## Calculated values of densities of states near the Fermi level for crystals that contain silicon

For 11 crystals that contain silicon I calculated the densities of states near the Fermi level with optB88-vdW, running the calculations in CP2K 2026.2. The results are in the table that follows. Before these calculations, I relaxed the crystal structures with rev-vdW-DF2. The mean atomic mass is not a result of the calculations. It follows from the formula.

\begin{tabular}{lrrr}
\hline
crystal & structure & mean atomic mass (u) & DOS within 0.2 eV of the Fermi level (states/eV per atom) \\
\hline
HfSi2C3 & P3m1 & 45 & 0.23 \\
TaSi2C3 & P3m1 & 46 & 0.32 \\
TaSi2C3 & Imm2 & 46 & 0.22 \\
Si2GeC3 & P3m1 & 27 & 0.24 \\
Si2SnC3 & P3m1 & 35 & 0.31 \\
CaSiN2 & P-6m2 & 24 & 0.79 \\
SiGeN2 & P-6m2 & 32 & 0.47 \\
SrSiN2 & P-6m2 & 36 & 0.51 \\
TiSi2C3 & P3m1 & 23 & 0.33 \\
BaSiN2 & P-6m2 & 48 & 0.42 \\
SiPbN2 & P-6m2 & 66 & 0.59 \\
\hline
\end{tabular}

Of all the crystals here, CaSiN2 has the highest density of states near the Fermi level (0.79 states/eV per atom), while TaSi2C3 (Imm2) has the lowest (0.22 states/eV per atom). In this table I see no clear relation between the density of states near the Fermi level and the mean atomic mass.